## Effective hole mass and volume per atom of crystals of 5 elements

The effective hole mass and volume per atom of 17 crystals of 5 elements were calculated with r2SCAN, using VASP, and are given in the table.

| crystal | structure | hole mass (mₑ) | volume per atom (Å³) |
|---|---|---|---|
| MgAl2Ga2CdO8 | Imm2 | 2.430 | 10.5 |
| GaInCu2W4O16 | C2 | 2.266 | 11.2 |
| Y2Sc2ZrHfO10 | Cm | 1.791 | 14.5 |
| ZrHfSiGeO8 | P2 | 1.542 | 10.1 |
| Cs2InAgClF5 | I4mm | 1.482 | 20.6 |
| MgAl3InCdS8 | R3m | 1.272 | 20.0 |
| ZrSi4Sn3S2O14 | Pm | 1.270 | 12.7 |
| Ba4Ge2Te3Se4S | Pm | 0.577 | 33.6 |
| Li2AlGaTeSe3 | P1 | 0.533 | 24.8 |
| HfCd2Cu4SnS8 | Amm2 | 0.489 | 21.1 |
| MgCuAgSiSe4 | I-4 | 0.426 | 23.4 |
| Mg2ZnCd3Te2Se4 | Cm | 0.367 | 28.9 |
| Cd4Si3GeAs4P4 | P1 | 0.203 | 22.9 |
| ZnCd4HgTe3Se3 | Cm | 0.189 | 31.0 |
| Ga6In2SbAsP6 | P1 | 0.174 | 22.8 |
| Zn2Ge2SbAsP2 | P1 | 0.140 | 22.5 |
| AlGa2InSbAs3 | Cm | 0.109 | 25.6 |

On the whole, effective hole mass runs against volume per atom: the larger the volume per atom, the smaller the effective hole mass, with exceptions. Ba4Ge2Te3Se4S and Zn2Ge2SbAsP2 go against this: Ba4Ge2Te3Se4S has the larger volume per atom (33.6 Å³ against 22.5 Å³) but the larger effective hole mass (0.577 mₑ against 0.140 mₑ). Mean volume per atom: 11.8 Å³ for the 5 crystals that contain oxygen, 24.8 Å³ for the others.